### Bulk modulus, elastic constant C44, shear modulus and maximum atomic spin moment across a set of crystals of space group R-3m

The table below gives the bulk modulus, elastic constant C44, shear modulus and maximum atomic spin moment of 7 crystals of space group R-3m, calculated with r2SCAN in the unnamed code.

```
crystal	bulk modulus (GPa)	C44 (GPa)	shear modulus (GPa)	max. spin moment of an atom (μB)
KCrS2	61	37	39	2.8
BaSrMn2F12	63	24	28	2.6
Ti2Co3Ir3	275	128	152	1.8
Mn4GeTe5	55	36	32	4.7
CsCrS2	57	33	36	2.9
AlFeAu2O4	177	31	62	4.0
Gd2C	50	14	27	7.2
```

A larger maximum atomic spin moment usually goes with a lower bulk modulus in this table. This is a tendency, and it has exceptions. A counterexample is AlFeAu2O4, which has a larger maximum atomic spin moment than KCrS2 (4.0 μB against 2.8 μB) and still a bulk modulus that is higher (177 GPa against 61 GPa).